**Crystals of space group P3m1 and their calculated density and mean nearest-neighbour distance**

Below are the density and mean nearest-neighbour distance of 12 crystals of space group P3m1. They were calculated with MACE-MPA-0+D3(BJ). The program was MACE 0.3.16. The formula of each crystal gives its mean atomic mass. No calculation is involved in that value.

\begin{tabular}{lrrr}
\hline
crystal & mean atomic mass (u) & density (g/cm³) & mean nearest-neighbour distance (Å) \\
\hline
Al4Te2SeS & 59.27 & 3.73 & 2.51 \\
MgZnTe2 & 86.22 & 4.62 & 2.69 \\
Ga3AlAs4 & 66.98 & 4.85 & 2.46 \\
AlIn2As3 & 80.23 & 5.02 & 2.55 \\
Ga4Te2SeS & 80.64 & 5.07 & 2.48 \\
In4Te2SeS & 103.19 & 5.34 & 2.72 \\
ZnCdTeSe & 96.09 & 5.57 & 2.56 \\
Cd2TeSe & 107.85 & 5.60 & 2.71 \\
Ga2InSb3 & 103.26 & 5.60 & 2.69 \\
Ga3InTe4 & 104.30 & 5.67 & 2.61 \\
CdHg2S3 & 101.63 & 6.53 & 2.55 \\
LuGaO3 & 58.54 & 7.99 & 1.99 \\
\hline
\end{tabular}

As a rule, a larger mean nearest-neighbour distance goes with a higher mean atomic mass in this table. Compare MgZnTe2 with CdHg2S3. The mean nearest-neighbour distance is larger for MgZnTe2 (2.69 Å against 2.55 Å). The mean atomic mass is lower for MgZnTe2 (86.22 u against 101.63 u). This runs against the tendency.

Another counterexample involves In4Te2SeS and Ga3InTe4. Of the two, In4Te2SeS has the larger mean nearest-neighbour distance: 2.72 Å, while Ga3InTe4 has 2.61 Å. Still, In4Te2SeS has a mean atomic mass of 103.19 u, which is lower than the 104.30 u of Ga3InTe4. The largest mean nearest-neighbour distance belongs to In4Te2SeS. The smallest mean nearest-neighbour distance belongs to LuGaO3.

These results say nothing about whether each crystal can be made. Some are known only from calculations.